This table contains the Young's modulus and volume per atom of 12 crystals of space group Imm2. All values were obtained from calculations with MACE-MPA-0+D3(BJ) in MACE.

```json
[
  {"crystal": "SiGe2SnO8", "Young's modulus (GPa)": 317.65, "volume per atom (Å³)": 9.82},
  {"crystal": "SiGeSn2O8", "Young's modulus (GPa)": 238.94, "volume per atom (Å³)": 10.54},
  {"crystal": "Mg2Zn2SiSnO8", "Young's modulus (GPa)": 168.41, "volume per atom (Å³)": 10.76},
  {"crystal": "HfTi2SnO8", "Young's modulus (GPa)": 243.70, "volume per atom (Å³)": 11.49},
  {"crystal": "Mg3Zn4O7", "Young's modulus (GPa)": 114.90, "volume per atom (Å³)": 12.02},
  {"crystal": "YScInN3", "Young's modulus (GPa)": 285.34, "volume per atom (Å³)": 12.76},
  {"crystal": "Al4GaAs5", "Young's modulus (GPa)": 93.60, "volume per atom (Å³)": 22.80},
  {"crystal": "Al3In2As4P", "Young's modulus (GPa)": 79.16, "volume per atom (Å³)": 24.34},
  {"crystal": "Al2GaSbAs2", "Young's modulus (GPa)": 82.09, "volume per atom (Å³)": 24.47},
  {"crystal": "GaIn4SbAs4", "Young's modulus (GPa)": 56.88, "volume per atom (Å³)": 28.63},
  {"crystal": "Cd4HgTe5", "Young's modulus (GPa)": 30.40, "volume per atom (Å³)": 35.15},
  {"crystal": "CdHg4Te5", "Young's modulus (GPa)": 33.69, "volume per atom (Å³)": 35.30}
]
```

The highest Young's modulus in the table belongs to SiGe2SnO8, at 317.65 GPa, while the lowest is that of Cd4HgTe5, at 30.40 GPa. In most cases, a higher Young's modulus is accompanied by a smaller volume per atom. Compared with Mg2Zn2SiSnO8, YScInN3 has the higher Young's modulus (285.34 GPa against 168.41 GPa) and nevertheless the larger volume per atom (12.76 Å³ against 10.76 Å³), contrary to the tendency. Among the 4 crystals that contain tin, the Young's modulus averages 242.17 GPa, whereas the remaining crystals average 97.01 GPa.